A table of point defects in crystals that contain sulfur with their change in volume per atom, gap between filled and empty levels and substitution energy

In this exercise we examine 7 point defects in crystals that contain sulfur. The table reports their change in volume per atom, gap between filled and empty levels and substitution energy, each calculated with HSE06+D3(BJ) as implemented in the unnamed code.

| crystal | crystal structure | defect | change in volume (%) | gap between filled and empty levels (eV) | substitution energy (eV) |
|---|---|---|---|---|---|
| HfS3 | P2_1/m | Bi-doped, cell of 32 atoms | 2.599 | 0.5 | 4.7 |
| Hf2PtS6 | P-3m1 | As-doped, cell of 36 atoms | -0.665 | 0.0 | 3.3 |
| GeS2 | P4_2/nmc | Bi-doped, cell of 24 atoms | 3.790 | 0.0 | 2.1 |
| Zn2In2S5 | R3m | Cd-doped, cell of 36 atoms | 1.062 | 1.2 | 0.4 |
| SnS2 | P6_3mc | Cd-doped, cell of 54 atoms | -0.187 | 0.4 | 2.8 |
| TiS2 | CdI2 type | Se-doped, cell of 27 atoms | 0.965 | 0.4 | 0.5 |
| NbS3 | P-1 | Ta-doped, cell of 32 atoms | -0.081 | 1.0 | 0.1 |

The change in volume per atom ranges from -0.665 % for As-doped Hf2PtS6 to 3.790 % for Bi-doped GeS2. In this table, the gap between filled and empty levels and the change in volume per atom show no clear relation to each other. The defect energies are for neutral defects, with atoms exchanged with the pure elements.